### Band gap, electron affinity and ionisation energy of sheets that contain magnesium

For 7 sheets that contain magnesium, the following table gives the band gap, electron affinity and ionisation energy as calculated with HSE06@PBE in GPAW 26.7.0. All calculations start from crystal structures relaxed with r2SCAN+D3(BJ).

| crystal | form | band gap (eV) | electron affinity (eV) | ionisation energy (eV) |
|---|---|---|---|---|
| MgZnI4 | single layer | 2.973 | 3.9 | 6.83 |
| MgCd2Cl6 | 3 layers | 5.249 | 3.6 | 8.86 |
| MgI2 | 3 layers | 4.560 | 2.4 | 6.97 |
| Mg4I5Br3 | 2 layers | 4.685 | 2.4 | 7.04 |
| Mg3ICl5 | single layer | 6.149 | 1.8 | 7.92 |
| MgCdH4O4 | single layer | 4.175 | 1.3 | 5.51 |
| Mg2H2O3 | single layer | 4.254 | 0.9 | 5.11 |

A higher ionisation energy mostly goes with a larger band gap here, although the trend is not strict. Not every crystal fits, though. MgZnI4 has a higher ionisation energy than Mg2H2O3 (6.83 eV against 5.11 eV), yet a smaller band gap (2.973 eV against 4.254 eV). No crystal here goes above the band gap of Mg3ICl5, which is 6.149 eV, or below that of MgZnI4, which is 2.973 eV.